The table lists electron affinity, minimum direct gap and ionisation energy for 6 films that contain phosphorus, calculated with vdW-DF-cx in VASP 6.6.1. The geometries of the crystals come from an earlier relaxation with PBE.

```
crystal,crystal structure,film,electron affinity (eV),minimum direct gap (eV),ionisation energy (eV)
AlPO4(001),P2_1,9.0 Å,4.2,3.8,7.9
AlIn2P3(11-20),P3m1,8.2 Å,4.1,1.5,5.5
AlGaTlP3(010),Imm2,4.0 Å,4.0,1.3,5.4
AuPS4(100),I-4,6.6 Å,5.2,1.3,6.3
Al5As2P3(100),Imm2,5.9 Å,5.2,0.5,5.5
BaGaCuP2(100),I-4m2,7.9 Å,3.5,0.2,3.8
```

Among these crystals, AlPO4(001) has the highest ionisation energy, 7.9 eV, and BaGaCuP2(100) has the lowest, 3.8 eV. On the whole, electron affinity and ionisation energy rise together in this table: where the electron affinity is larger, the ionisation energy is mostly higher too. The comparison of Al5As2P3(100) with AlPO4(001) runs against the tendency: the electron affinity of Al5As2P3(100) is larger (5.2 eV against 4.2 eV), whereas its ionisation energy is lower (5.5 eV against 7.9 eV).